# Volume per atom, formation energy and minimum optical phonon frequency across crystals of space group P-6m2 that contain sulfur

The volume per atom, formation energy and minimum optical phonon frequency below are computed values. We got them with PBEsol in the unnamed plane-wave code, for 16 crystals of space group P-6m2 that contain sulfur. Don't count the mean atomic mass as a result. It comes from the formula alone.

| crystal | volume per atom (Å³) | formation energy (eV/atom) | mean atomic mass (u) | min. optical phonon at Γ (cm⁻¹) |
|---|---|---|---|---|
| Ti2SeS | 15.34 | -1.400 | 52 | 207.59 |
| BaLa3As3S | 33.76 | -1.387 | 101 | 40.01 |
| SrLa3As3S | 32.94 | -1.364 | 95 | 25.06 |
| CaLa3As3S | 32.24 | -1.314 | 89 | -35.76 |
| Mg4Se3S | 23.56 | -1.246 | 46 | 67.27 |
| ScTaS2 | 19.31 | -1.056 | 73 | -65.21 |
| La3PbAs3S | 32.57 | -0.994 | 110 | -97.04 |
| Na2LiCuS2 | 17.43 | -0.918 | 30 | 88.05 |
| Nb2SeS | 16.18 | -0.900 | 74 | 150.41 |
| V2SeS | 13.84 | -0.813 | 53 | 205.00 |
| Nb4Se3S | 16.89 | -0.799 | 80 | 91.19 |
| AlGaIn2S6 | 20.66 | -0.651 | 52 | -118.81 |
| Pb6SeS5 | 31.86 | -0.456 | 124 | 22.19 |
| Co2SeS | 12.91 | -0.291 | 57 | 89.91 |
| InSbS2 | 25.32 | -0.058 | 75 | -40.30 |
| InAsS2 | 21.83 | 0.030 | 63 | -38.84 |

Which crystal has the largest volume per atom? That's BaLa3As3S, at 33.76 Å³. The smallest belongs to Co2SeS, at 12.91 Å³. Now compare the volume per atom with the mean atomic mass. A larger volume per atom mostly comes with a higher mean atomic mass. Here's an exception. The volume per atom of Mg4Se3S, 23.56 Å³, is larger than the 16.18 Å³ of Nb2SeS. Even so, the mean atomic mass of Mg4Se3S is lower: 46 u, where Nb2SeS has 74 u. In the series CaLa3As3S 32.24 Å³, SrLa3As3S 32.94 Å³, BaLa3As3S 33.76 Å³, only one element changes, going down the group. And the volume per atom climbs every step of the way. The table lists phonon frequencies. A negative number in it is really an imaginary frequency. And an imaginary frequency means the structure isn't stable in this form. We cannot tell from these calculations whether each crystal can actually be made. Some exist only on paper.